Band gap and surface energy of films that contain oxygen

I ran r2SCAN calculations in the unnamed code for 18 films that contain oxygen, and the table collects their band gap and surface energy.

\begin{tabular}{lrrrr}
\hline
crystal & crystal structure & film & band gap (eV) & surface energy (J/m²) \\
\hline
ScTaO4(100) & Cmmm & 13.3 Å & 1.3 & 1.915 \\
Zr3HfO8(001) & Immm & 10.4 Å & 3.1 & 1.251 \\
Y2Si2O7(110) & C2/m & 10.8 Å & 4.9 & 1.121 \\
TiGeO4(010) & Cmmm & 12.9 Å & 1.8 & 1.042 \\
HfSnO4(100) & Cmmm & 6.8 Å & 2.4 & 1.027 \\
TiZnO3(0001) & R-3 & 4.6 Å & 3.3 & 0.772 \\
HfTiO4(001) & P2/c & 5.1 Å & 3.3 & 1.252 \\
LaYO3(11-20) & P-3m1 & 7.5 Å & 3.3 & 1.172 \\
VO2(100) & Pnma & 9.3 Å & 0.0 & 0.527 \\
SrBi2O6(11-20) & P-31m & 8.4 Å & 1.2 & 1.083 \\
SiO2(001) & rutile & 4.0 Å & 2.8 & 3.237 \\
NiAsO4(110) & I4\_1md & 13.2 Å & 0.2 & 0.774 \\
Mg2Sc6O(111) & Fm-3m & 15.6 Å & 0.0 & 1.263 \\
ZrTi2O(100) & Cmmm & 11.7 Å & 0.0 & 1.948 \\
SiGeN2O(100) & P2\_1 & 19.1 Å & 3.7 & 1.831 \\
RuO2(001) & rutile & 10.8 Å & 0.0 & 2.003 \\
ScInCdO4(11-20) & R3m & 5.1 Å & 1.8 & 1.224 \\
NbAlO4(010) & Pbcn & 5.6 Å & 4.3 & 0.852 \\
\hline
\end{tabular}

Between surface energy and band gap there is no clear pattern in this table. HfTiO4(001) and Mg2Sc6O(111) are close in surface energy, at 1.252 J/m² and 1.263 J/m², yet their band gaps are 3.3 eV and 0.0 eV. Of all entries, SiO2(001) has the highest surface energy, at 3.237 J/m², and VO2(100) has the lowest, at 0.527 J/m².